Here we look at 13 point defects in crystals that contain germanium. For each one, the substitution energy, change in volume per atom, distance to the site's neighbours and density of states near the Fermi level were computed with PBE, using GPAW, and the results are collected in the table.

```json
[
  {"crystal": "Si3Ge3C2", "crystal structure": "P3m1", "defect": "Al-doped, cell of 32 atoms", "substitution energy (eV)": 0.38, "change in volume (%)": -0.270, "mean distance to neighbours (Å)": 2.359, "DOS within 0.4 eV of the Fermi level (states/eV per atom)": 0.17},
  {"crystal": "Ca2ZnGe3H2", "crystal structure": "Pm", "defect": "Li-doped, cell of 32 atoms", "substitution energy (eV)": 1.50, "change in volume (%)": 0.141, "mean distance to neighbours (Å)": 2.466, "DOS within 0.4 eV of the Fermi level (states/eV per atom)": 0.11},
  {"crystal": "Si7Ge", "crystal structure": "R3", "defect": "As-doped, cell of 32 atoms", "substitution energy (eV)": 0.12, "change in volume (%)": -0.154, "mean distance to neighbours (Å)": 2.467, "DOS within 0.4 eV of the Fermi level (states/eV per atom)": 0.18},
  {"crystal": "SiGe3Sn2", "crystal structure": "P3m1", "defect": "Ga-doped, cell of 24 atoms", "substitution energy (eV)": -0.15, "change in volume (%)": -1.985, "mean distance to neighbours (Å)": 2.488, "DOS within 0.4 eV of the Fermi level (states/eV per atom)": 0.13},
  {"crystal": "Ge5Sn3", "crystal structure": "R3", "defect": "Si-doped, cell of 32 atoms", "substitution energy (eV)": 0.16, "change in volume (%)": -0.562, "mean distance to neighbours (Å)": 2.489, "DOS within 0.4 eV of the Fermi level (states/eV per atom)": 0.37},
  {"crystal": "Ge5Sn", "crystal structure": "P3m1", "defect": "In-doped, cell of 24 atoms", "substitution energy (eV)": 0.25, "change in volume (%)": -0.271, "mean distance to neighbours (Å)": 2.616, "DOS within 0.4 eV of the Fermi level (states/eV per atom)": 0.12},
  {"crystal": "SnGeSiC", "crystal structure": "R3m", "defect": "Bi-doped, cell of 32 atoms", "substitution energy (eV)": 1.29, "change in volume (%)": 3.690, "mean distance to neighbours (Å)": 2.625, "DOS within 0.4 eV of the Fermi level (states/eV per atom)": 0.21},
  {"crystal": "MoSiGe", "crystal structure": "I4mm", "defect": "Nb-doped, cell of 27 atoms", "substitution energy (eV)": -0.14, "change in volume (%)": 0.892, "mean distance to neighbours (Å)": 2.700, "DOS within 0.4 eV of the Fermi level (states/eV per atom)": 0.23},
  {"crystal": "Si5Ge6Pb", "crystal structure": "P3m1", "defect": "Bi-doped, cell of 36 atoms", "substitution energy (eV)": 1.26, "change in volume (%)": 2.144, "mean distance to neighbours (Å)": 2.719, "DOS within 0.4 eV of the Fermi level (states/eV per atom)": 0.21},
  {"crystal": "BeGeAs2", "crystal structure": "R3m", "defect": "Bi-doped, cell of 28 atoms", "substitution energy (eV)": 1.19, "change in volume (%)": 2.878, "mean distance to neighbours (Å)": 2.763, "DOS within 0.4 eV of the Fermi level (states/eV per atom)": 0.12},
  {"crystal": "NaAlGe", "crystal structure": "P4/nmm", "defect": "Sn-doped, cell of 24 atoms", "substitution energy (eV)": 0.29, "change in volume (%)": 2.295, "mean distance to neighbours (Å)": 2.807, "DOS within 0.4 eV of the Fermi level (states/eV per atom)": 0.17},
  {"crystal": "SiGe2Sn3", "crystal structure": "P3m1", "defect": "Sb-doped, cell of 24 atoms", "substitution energy (eV)": 0.09, "change in volume (%)": 3.348, "mean distance to neighbours (Å)": 2.837, "DOS within 0.4 eV of the Fermi level (states/eV per atom)": 0.19},
  {"crystal": "Ti2SiGe", "crystal structure": "Pmmm", "defect": "In-doped, cell of 32 atoms", "substitution energy (eV)": 1.13, "change in volume (%)": 1.752, "mean distance to neighbours (Å)": 2.889, "DOS within 0.4 eV of the Fermi level (states/eV per atom)": 0.68}
]
```

- The largest change in volume per atom belongs to Bi-doped SnGeSiC (3.690 %), the smallest to Ga-doped SiGe3Sn2 (-1.985 %).
- In this table, distance to the site's neighbours and change in volume per atom tend to move in the same direction, with a larger distance to the site's neighbours in most cases pairing with a larger change in volume per atom.
- In-doped Ti2SiGe and Bi-doped SnGeSiC run against this tendency. In-doped Ti2SiGe has the larger distance to the site's neighbours of the two (2.889 Å and 2.625 Å), while its change in volume per atom is smaller (1.752 % and 3.690 %).
- For In-doped Ge5Sn, the distance to the site's neighbours is 2.616 Å and the change in volume per atom is -0.271 %. For Bi-doped SnGeSiC, the distance to the site's neighbours is 2.625 Å, close to that of In-doped Ge5Sn, but the change in volume per atom is 3.690 %.